The table lists the minimum direct gaps of 8 crystals that contain hafnium, calculated with r2SCAN+rVV10 in VASP 6.6.1. A separate method, PBE, was used to relax the structures first. The mean atomic mass needs no calculation of the crystal. The formula gives it.

| crystal | minimum direct gap (eV) | mean atomic mass (u) |
|---|---|---|
| HfSnO4 (Cmmm) | 2.7 | 60.2 |
| HfSnO4 (P-4m2) | 2.4 | 60.2 |
| HfTiO4 (I-4m2) | 2.8 | 48.4 |
| BaSrZrHfO6 (F-43m) | 3.9 | 59.1 |
| Zr3HfS8 (P-42m) | 1.2 | 59.1 |
| Sr2HfTiO6 (P4mm) | 3.1 | 49.8 |
| Sr2HfPbO6 (Amm2) | 1.5 | 65.7 |
| SrHfAl2O6 (R32) | 4.2 | 41.6 |

Of these, SrHfAl2O6 has the largest minimum direct gap (4.2 eV) and Zr3HfS8 the smallest minimum direct gap (1.2 eV). Where the minimum direct gap is larger, the mean atomic mass tends to be lower. The tendency does not hold for HfSnO4 (Cmmm) against Zr3HfS8. With a minimum direct gap of 2.7 eV against 1.2 eV, HfSnO4 (Cmmm) still has a mean atomic mass of 60.2 u, which is higher than the 59.1 u of Zr3HfS8.